### Calculated bulk modulus, transverse speed of sound and elastic constant C33 of crystals of two elements

This table lists the bulk modulus, transverse speed of sound and elastic constant C33 of 10 crystals of two elements, calculated with AM05 in VASP. The mean atomic mass isn't a calculated result. It follows directly from the formula.

```
crystal,mean atomic mass (u),bulk modulus (GPa),transverse speed of sound (km/s),C33 (GPa)
SiO2 (P3_221),20.03,28.86,4.11,84.97
AlN (wurtzite),20.49,201.78,6.07,353.36
GaN (wurtzite),41.87,186.19,4.22,381.12
ZnS (wurtzite),48.72,75.27,2.88,146.37
GaP (wurtzite),50.35,82.90,3.58,186.31
CdS (wurtzite),72.23,58.78,1.96,93.98
Y2Se3 (P-3m1),82.95,58.28,1.58,65.57
In2Pd (P4/mmm),112.02,79.04,1.59,156.58
In2Ir (P4/mmm),140.62,111.94,2.02,222.83
InAu2 (I4/mmm),169.59,110.94,1.12,232.93
```

Among these, AlN has the highest transverse speed of sound (6.07 km/s) and InAu2 has the lowest transverse speed of sound (1.12 km/s). There is a general tendency here: the transverse speed of sound is mostly lower where the mean atomic mass is higher.

In2Ir and Y2Se3 go against the trend. With 140.62 u against 82.95 u, In2Ir has the higher mean atomic mass, yet its transverse speed of sound of 2.02 km/s is higher than the 1.58 km/s of Y2Se3. The mean transverse speed of sound is 1.58 km/s across the 3 crystals that contain indium, compared with 3.49 km/s across the others.